### Summary of calculated volume per atom, density and formation energy in crystals of space group P-6m2

This table covers 9 crystals of space group P-6m2. The volume per atom, density and formation energy shown for each were computed with PBEsol, and the runs were done in GPAW.

| crystal | volume per atom (Å³) | density (g/cm³) | formation energy (eV/atom) |
|---|---|---|---|
| Ba2Hf2P3Cl3 | 23.801 | 5.80 | -1.41 |
| Li2CdSn | 20.476 | 4.97 | 0.03 |
| V2SbTe | 20.050 | 7.27 | -0.10 |
| Cu3BiP | 19.414 | 7.37 | 0.27 |
| Ga6CuPt | 16.780 | 8.37 | -0.13 |
| LiNbS2 | 15.646 | 4.35 | -1.15 |
| TiAl2W3C2 | 13.135 | 10.70 | -0.26 |
| TiNb5N6 | 10.208 | 8.09 | -1.43 |
| HfCrN2 | 9.836 | 10.91 | -0.92 |

Crystals with a higher density mostly have a smaller volume per atom, though the trend is not strict. One exception is V2SbTe, with a density of 7.27 g/cm³ and a volume per atom of 20.050 Å³, compared with LiNbS2, with a density of 4.35 g/cm³ and a volume per atom of 15.646 Å³. Its density is higher, but its volume per atom is larger. Why is V2SbTe denser than LiNbS2 when its volume per atom is larger? Its atoms are heavier on average, 87.8 u against 41.0 u, and that explains it. The volume per atom spans from 9.836 Å³ for HfCrN2 to 23.801 Å³ for Ba2Hf2P3Cl3.